## Net spin moment per atom, mean nearest-neighbour distance and degree of spin polarisation near the Fermi level of crystals of two elements

Calculations with PBEsol in VASP 6.6.1 give the net spin moment per atom, mean nearest-neighbour distance and degree of spin polarisation near the Fermi level shown here. The set holds 16 crystals of two elements. The mean atomic mass is not a calculated result. It follows from the formula.

```json
[
  {"crystal": "Gd2C (R-3m)", "net moment per atom (μB)": 5.092, "mean atomic mass (u)": 109, "mean nearest-neighbour distance (Å)": 2.469, "degree of spin polarisation (%)": 1.3},
  {"crystal": "GdAg (CsCl type)", "net moment per atom (μB)": 3.602, "mean atomic mass (u)": 133, "mean nearest-neighbour distance (Å)": 3.127, "degree of spin polarisation (%)": 7.6},
  {"crystal": "TbAs (rock salt)", "net moment per atom (μB)": 2.987, "mean atomic mass (u)": 117, "mean nearest-neighbour distance (Å)": 2.879, "degree of spin polarisation (%)": 95.7},
  {"crystal": "Fe2Pb (P6_3/mmc)", "net moment per atom (μB)": 1.530, "mean atomic mass (u)": 106, "mean nearest-neighbour distance (Å)": 2.597, "degree of spin polarisation (%)": 63.4},
  {"crystal": "Al2Fe5 (R-3m)", "net moment per atom (μB)": 1.431, "mean atomic mass (u)": 48, "mean nearest-neighbour distance (Å)": 2.407, "degree of spin polarisation (%)": 22.8},
  {"crystal": "Co5Cu (P2/m)", "net moment per atom (μB)": 1.329, "mean atomic mass (u)": 60, "mean nearest-neighbour distance (Å)": 2.426, "degree of spin polarisation (%)": 69.7},
  {"crystal": "Co9Mo (P-6m2)", "net moment per atom (μB)": 1.319, "mean atomic mass (u)": 63, "mean nearest-neighbour distance (Å)": 2.436, "degree of spin polarisation (%)": 41.9},
  {"crystal": "PrAs (rock salt)", "net moment per atom (μB)": 0.987, "mean atomic mass (u)": 108, "mean nearest-neighbour distance (Å)": 2.959, "degree of spin polarisation (%)": 97.3},
  {"crystal": "Co2Ni5 (Immm)", "net moment per atom (μB)": 0.908, "mean atomic mass (u)": 59, "mean nearest-neighbour distance (Å)": 2.433, "degree of spin polarisation (%)": 74.7},
  {"crystal": "CdCo (WC type)", "net moment per atom (μB)": 0.719, "mean atomic mass (u)": 86, "mean nearest-neighbour distance (Å)": 2.735, "degree of spin polarisation (%)": 74.7},
  {"crystal": "Co2B (I4/mcm)", "net moment per atom (μB)": 0.600, "mean atomic mass (u)": 43, "mean nearest-neighbour distance (Å)": 2.098, "degree of spin polarisation (%)": 49.6},
  {"crystal": "AlCo (P3m1)", "net moment per atom (μB)": 0.558, "mean atomic mass (u)": 43, "mean nearest-neighbour distance (Å)": 2.430, "degree of spin polarisation (%)": 42.5},
  {"crystal": "ZrMn2 (cubic Laves)", "net moment per atom (μB)": 0.463, "mean atomic mass (u)": 67, "mean nearest-neighbour distance (Å)": 2.589, "degree of spin polarisation (%)": 35.9},
  {"crystal": "VGe3 (Pm-3n)", "net moment per atom (μB)": 0.383, "mean atomic mass (u)": 67, "mean nearest-neighbour distance (Å)": 2.578, "degree of spin polarisation (%)": 37.2},
  {"crystal": "NiAu (P4/nmm)", "net moment per atom (μB)": 0.220, "mean atomic mass (u)": 128, "mean nearest-neighbour distance (Å)": 2.514, "degree of spin polarisation (%)": 60.4},
  {"crystal": "Ti2Cu3 (I4/mmm)", "net moment per atom (μB)": 0.167, "mean atomic mass (u)": 57, "mean nearest-neighbour distance (Å)": 2.573, "degree of spin polarisation (%)": 4.8}
]
```

GdAg has the largest mean nearest-neighbour distance in the table, at 3.127 Å. Co2B has the smallest mean nearest-neighbour distance, at 2.098 Å. As a rule, a higher mean atomic mass goes with a larger mean nearest-neighbour distance. Some crystals may not follow it.

NiAu goes against this. Its mean atomic mass is higher than that of CdCo, 128 u against 86 u. Yet its mean nearest-neighbour distance is smaller: 2.514 Å against 2.735 Å. Another case goes against the trend. Compare Gd2C with ZrMn2. For mean atomic mass, Gd2C leads with 109 u, while ZrMn2 has 67 u. For mean nearest-neighbour distance, the order does not follow: Gd2C has 2.469 Å, ZrMn2 has 2.589 Å, so the value for Gd2C is smaller.